## Calculated estimated Vickers hardness and mean nearest-neighbour distance of crystals of space group Cm that contain phosphorus

The following entries cover 11 crystals of space group Cm that contain phosphorus. Their estimated Vickers hardness and mean nearest-neighbour distance are calculated values, obtained with PET-OMat-S in UPET 0.3.1.

| crystal | estimated Vickers hardness (GPa) | mean nearest-neighbour distance (Å) |
|---|---|---|
| Al3GaIn2P6 | 6.0 | 2.41 |
| Al3Ga3As4P2 | 6.3 | 2.43 |
| Al6Sb3AsP2 | 4.8 | 2.48 |
| Al3Ga2In3PN7 | 9.8 | 1.99 |
| Ga3SbAsP | 5.7 | 2.46 |
| B4PN3 | 35.6 | 1.62 |
| Al5Sb2As2P | 5.4 | 2.49 |
| In6As5P | 4.1 | 2.64 |
| Ga3In3As4P2 | 4.7 | 2.49 |
| AlGa3SbAs2P | 5.6 | 2.47 |
| Ga4SbAs2P | 5.6 | 2.46 |

- As a rule, though not without exceptions, the crystals whose mean nearest-neighbour distance is larger have the lower estimated Vickers hardness.
- Compared with Al3GaIn2P6, Al3Ga3As4P2 has the larger mean nearest-neighbour distance (2.43 Å against 2.41 Å) and yet the higher estimated Vickers hardness (6.3 GPa against 6.0 GPa).
- Of the crystals listed, B4PN3 has the highest estimated Vickers hardness, at 35.6 GPa, and In6As5P the lowest, at 4.1 GPa.
- Crystals that contain arsenic, 8 in number, show a mean estimated Vickers hardness of 5.3 GPa, compared with 17.1 GPa for the rest.